The table below lists the formation energy and band gap of 6 crystals of space group P3_221 that contain oxygen, calculated with PBEsol in ABINIT 10.8.3. The mean atomic mass is not a result of the calculations. It follows directly from the chemical formula.

| crystal | mean atomic mass (u) | formation energy (eV/atom) | band gap (eV) |
|---|---|---|---|
| TiO2 | 26.62 | -3.027 | 3.43 |
| SiO2 | 20.03 | -2.864 | 5.68 |
| AlPO4 | 20.33 | -2.697 | 5.71 |
| AlAsO4 | 27.65 | -2.012 | 4.14 |
| AlSbO4 | 35.46 | -1.863 | 2.74 |
| SnO2 | 50.24 | -1.306 | 1.79 |

- Of the crystals in the table, AlPO4 has the largest band gap (5.71 eV) and SnO2 the smallest band gap (1.79 eV).
- On the whole, the mean atomic mass is lower where the band gap is larger.
- The trend does not hold everywhere. Compare AlPO4 and SiO2, with a band gap of 5.71 eV and 5.68 eV respectively. Although AlPO4 has the larger band gap, its mean atomic mass of 20.33 u is higher than the 20.03 u found for SiO2.
- The band gap decreases steadily along the series AlPO4 5.71 eV, AlAsO4 4.14 eV, AlSbO4 2.74 eV, in which a single element is replaced by the next one down its group.